## Longitudinal speed of sound and transverse speed of sound in a set of crystals of space group I4/mmm that contain molybdenum

We calculated the longitudinal speed of sound and transverse speed of sound of 11 crystals of space group I4/mmm that contain molybdenum with PET-OMat-S, using UPET, and the results are collected in the table.

| crystal | longitudinal speed of sound (km/s) | transverse speed of sound (km/s) |
|---|---|---|
| Ta3Mo2 | 4.503 | 2.0 |
| TaW5Mo2 | 5.089 | 2.7 |
| TiMo2 | 5.665 | 2.7 |
| LaMo2B2 | 4.924 | 2.9 |
| TiMo8 | 6.170 | 3.2 |
| Hf2TiMoN4 | 6.269 | 3.2 |
| WMo8 | 6.045 | 3.2 |
| ZrMo2CN2 | 6.992 | 3.5 |
| TiAl4Co6Mo | 6.667 | 3.7 |
| Ni2Mo3Si10 | 7.495 | 4.3 |
| W2MoSi6 | 7.062 | 4.3 |

- If we compare the transverse speed of sound with the longitudinal speed of sound, we find that the two rise together for the most part.
- One exception is LaMo2B2 compared with TiMo2. Although the transverse speed of sound of LaMo2B2 is higher, at 2.9 km/s against 2.7 km/s, its longitudinal speed of sound of 4.924 km/s is lower than the 5.665 km/s of TiMo2.
- No crystal in the table exceeds Ni2Mo3Si10 in longitudinal speed of sound, which reaches 7.495 km/s there, and none falls below Ta3Mo2, at 4.503 km/s.